## Computed density of states near the Fermi level and work function for films with (100) faces

The following table summarizes the density of states near the Fermi level and work function calculated for 7 films with (100) faces, where every calculation used r2SCAN in GPAW. The geometries were taken from earlier relaxations performed with PBEsol.

```
crystal          crystal structure    film  DOS within 0.2 eV of the Fermi level (states/eV per atom)  work function (eV)
Ba4Sr(100)                    I4/m   5.4 Å                                                        1.7                 2.3
SrPtGe3(100)                  I4mm   9.0 Å                                                        0.3                 4.1
WSiGe(100)                    C2/m  16.0 Å                                                        0.4                 4.6
NbPd3(100)                  I4/mmm   3.9 Å                                                        1.1                 4.8
Ta3Ga2(100)                 P4/mbm  13.7 Å                                                        0.5                 4.4
Li4NiPdAs4(100)               C2/m   6.3 Å                                                        0.2                 3.3
RuWO4(100)                    Cmmm  10.1 Å                                                        0.5                 5.8
```

The density of states near the Fermi level does not follow the work function in any evident way across this set. Of all entries, RuWO4(100) shows the largest work function, 5.8 eV, and Ba4Sr(100) the smallest, 2.3 eV.